### Results for crystals that contain zinc: minimum direct gap and effective electron mass

The table lists minimum direct gap and effective electron mass for 10 crystals that contain zinc, calculated with PBE+D3 in GPAW. Before these calculations, all structures were relaxed with PBE. The mean atomic mass in the table comes from the formula of each crystal rather than from the calculations.

```
crystal	structure	minimum direct gap (eV)	electron mass (mₑ)	mean atomic mass (u)
Ca2Zn2SeS3	P3m1	1.57	0.22	48.26
ZnHg2Te3	C2	0.90	0.24	141.56
MgZnCdTe3	P3m1	0.90	0.09	97.48
ZnHg2Se3	C2	1.05	0.45	117.25
MgZnSe2	P3m1	1.56	0.13	61.91
Zn2Be2SeS3	P3m1	2.03	0.23	40.49
ZnGa4CdO8	C2/m	0.73	0.18	41.76
Zn2Cd4Te3Se3	Cm	0.47	0.06	100.01
ZnCd2TeSe2	P3m1	0.53	0.06	95.96
ZnHg2S3	C2	1.61	0.45	93.79
```

Averaged over the 3 crystals that contain mercury, the effective electron mass is 0.38 mₑ, while the remaining crystals average 0.14 mₑ. As a rule, though not without exceptions, the effective electron mass is larger for crystals whose minimum direct gap is larger. The comparison of MgZnSe2 with ZnHg2Te3 runs against the tendency: the minimum direct gap of MgZnSe2 is larger (1.56 eV against 0.90 eV), whereas its effective electron mass is smaller (0.13 mₑ against 0.24 mₑ). The same kind of deviation appears for Zn2Be2SeS3 and ZnHg2Se3. With 2.03 eV, Zn2Be2SeS3 has the larger minimum direct gap of the two (against 1.05 eV for ZnHg2Se3), and yet its effective electron mass of 0.23 mₑ is smaller than the value of 0.45 mₑ for ZnHg2Se3.